The table lists the mean nearest-neighbour distance and formation energy of 7 crystals of space group Pmmn that contain niobium, calculated with PBE in CP2K 2026.2.

\begin{tabular}{lrr}
\hline
crystal & mean nearest-neighbour distance (Å) & formation energy (eV/atom) \\
\hline
TiNb & 2.740 & 0.092 \\
ZrTiNb2Si4 & 2.607 & -0.449 \\
TaNbP2 & 2.520 & -0.610 \\
TaNbC2 & 2.218 & -0.661 \\
TaNbN2 & 2.190 & -1.044 \\
HfNbN2 & 2.239 & -1.496 \\
Nb2O5 & 1.866 & -2.621 \\
\hline
\end{tabular}

Crystals with a larger mean nearest-neighbour distance tend to have a higher formation energy as well. HfNbN2 and TaNbC2 depart from this. HfNbN2 has the larger mean nearest-neighbour distance (2.239 Å against 2.218 Å), yet its formation energy is lower (-1.496 eV/atom against -0.661 eV/atom).